### Calculated mean nearest-neighbour distance, density and band gap of crystals of space group C2

The following table contains the mean nearest-neighbour distance, density and band gap of 12 crystals of space group C2. All values are calculated, using vdW-DF-C09 in SIESTA.

| crystal | mean nearest-neighbour distance (Å) | density (g/cm³) | band gap (eV) |
|---|---|---|---|
| Mg10GeBi | 3.09 | 3.2 | 0.000 |
| NiSnP2Se6 | 2.36 | 5.0 | 0.000 |
| LiAlAs2O7 | 1.76 | 4.1 | 2.856 |
| LiFeAs2O7 | 1.77 | 4.2 | 0.459 |
| Ga2Cu2SeS3 | 2.30 | 4.7 | 0.752 |
| LiScAs2O7 | 1.78 | 3.8 | 3.241 |
| SiGePb | 2.52 | 6.2 | 0.000 |
| Mg10AlBi | 3.11 | 2.9 | 0.000 |
| NiGeP2Se6 | 2.34 | 4.8 | 0.000 |
| Sc2BiSbS4 | 2.59 | 4.8 | 0.000 |
| ZnGe2SnO7 | 1.83 | 5.3 | 1.821 |
| LiGaAs2O7 | 1.77 | 4.4 | 2.412 |

The largest mean nearest-neighbour distance in the table belongs to Mg10AlBi, at 3.11 Å. The smallest belongs to LiAlAs2O7, at 1.76 Å. The mean nearest-neighbour distance and the band gap tend to move in opposite directions: where the mean nearest-neighbour distance is larger, the band gap is mostly smaller. The tendency does not hold for ZnGe2SnO7 and LiFeAs2O7. Although the mean nearest-neighbour distance of ZnGe2SnO7 is larger (1.83 Å, compared with 1.77 Å), its band gap of 1.821 eV is larger than the 0.459 eV of LiFeAs2O7. For LiFeAs2O7 and LiScAs2O7 the mean nearest-neighbour distance is 1.77 Å and 1.78 Å, nearly equal, whereas the band gap is clearly different, 0.459 eV and 3.241 eV.